# Results for zirconium-doped crystals: gap between filled and empty levels and maximum atomic spin moment

In the table below are the gap between filled and empty levels and maximum atomic spin moment of 6 zirconium-doped crystals. These values were not taken from elsewhere but calculated by us with HSE06 in VASP. All calculations start from structures that had previously been relaxed with r2SCAN.

```
crystal    crystal structure                      defect  gap between filled and empty levels (eV)  max. spin moment of an atom (μB)
LuScTa2O8                 P2  Zr-doped, cell of 24 atoms                                       0.3                             0.301
CaF2                fluorite  Zr-doped, cell of 24 atoms                                       1.8                             1.414
Al2O3                   Pbcn  Zr-doped, cell of 40 atoms                                       1.7                             0.718
KNbO3                   Amm2  Zr-doped, cell of 40 atoms                                       0.0                             0.077
LiLa2FeO6                R-3  Zr-doped, cell of 40 atoms                                       2.0                             2.804
ZnS                   P6_3mc  Zr-doped, cell of 32 atoms                                       0.2                             1.178
```

There is a general tendency for the gap between filled and empty levels to be larger where the maximum atomic spin moment is larger, even if not every crystal follows it. This tendency does not hold everywhere. Zr-doped ZnS has a larger maximum atomic spin moment than Zr-doped LuScTa2O8 (1.178 μB against 0.301 μB), yet its gap between filled and empty levels of 0.2 eV is smaller than the 0.3 eV of Zr-doped LuScTa2O8. Among these crystals, Zr-doped LiLa2FeO6 has the largest gap between filled and empty levels, at 2.0 eV, while Zr-doped KNbO3 has the smallest, at 0.0 eV.